## Crystals of space group P3m1 that contain nitrogen: elastic constant C13, Young's modulus, elastic constant C33 and density

The elastic constant C13, Young's modulus, elastic constant C33 and density in this table came from PET-MAD-S 1.6 calculations run in UPET, one for each of the 11 crystals of space group P3m1 that contain nitrogen.

```
crystal	C13 (GPa)	Young's modulus (GPa)	C33 (GPa)	density (g/cm³)
W2MoN3	254.8	181.02	579.69	11.816
TiNb2MoN4	138.0	439.51	550.20	7.715
TaMo2CN2	134.0	404.01	600.92	10.891
ZrHf2C2N	129.2	396.73	415.13	10.846
Y2ScAlGa4N8	98.9	96.21	289.07	5.023
YGaIn2N4	96.5	132.15	229.48	6.073
GaAlN2	96.0	294.48	381.90	4.748
Ga5BAs2N4	78.5	189.99	294.60	5.856
B3P2N	67.5	354.56	559.02	3.056
Al2GaAs2N	50.5	108.61	207.93	4.312
ScAlIn4As5N	45.8	40.72	126.25	5.079
```

W2MoN3 stood out with the highest density of the set, 11.816 g/cm³, and B3P2N with the lowest density, 3.056 g/cm³. We saw density follow elastic constant C13 in the main, so that a higher elastic constant C13 usually went with a higher density. Take Y2ScAlGa4N8 and Ga5BAs2N4. Y2ScAlGa4N8 had a higher elastic constant C13 (98.9 GPa vs. 78.5 GPa) but a lower density (5.023 g/cm³ vs. 5.856 g/cm³), which went against the trend. We saw the same thing again with GaAlN2 and ScAlIn4As5N. Of the two, GaAlN2 had the higher elastic constant C13 (96.0 GPa versus 45.8 GPa), and still it had the lower density, 4.748 g/cm³ versus 5.079 g/cm³.